Minimum direct gaps computed for a set of crystals of space group P-4m2

The minimum direct gaps given here for 12 crystals of space group P-4m2 are results of PBE0@PBE calculations run in GPAW. The crystal structures had been relaxed beforehand with a different method, PBE. The mean atomic mass follows from the chemical formula alone.

| crystal | mean atomic mass (u) | minimum direct gap (eV) |
|---|---|---|
| Hf3SnO8 | 65.18 | 4.69 |
| GeSnC14 | 22.47 | 3.56 |
| GaAlP2 | 39.66 | 3.02 |
| SnC3 | 38.69 | 2.17 |
| LuTaO4 | 69.99 | 5.64 |
| Ga2AsP | 61.34 | 2.26 |
| MgZn5O6 | 37.27 | 3.39 |
| HfSnO4 | 60.20 | 4.10 |
| Al2GaInSb4 | 90.69 | 1.61 |
| LuTaN2F2 | 70.32 | 4.56 |
| NbAlO4 | 30.65 | 4.90 |
| LuNbO4 | 55.31 | 5.01 |

LuTaO4 has the largest minimum direct gap in the set, 5.64 eV, while Al2GaInSb4 has the smallest minimum direct gap, 1.61 eV. In this set, the mean atomic mass does not follow the minimum direct gap in any clear way. Crystals that contain gallium, 3 in number, have a mean minimum direct gap of 2.30 eV, while the rest average 4.22 eV.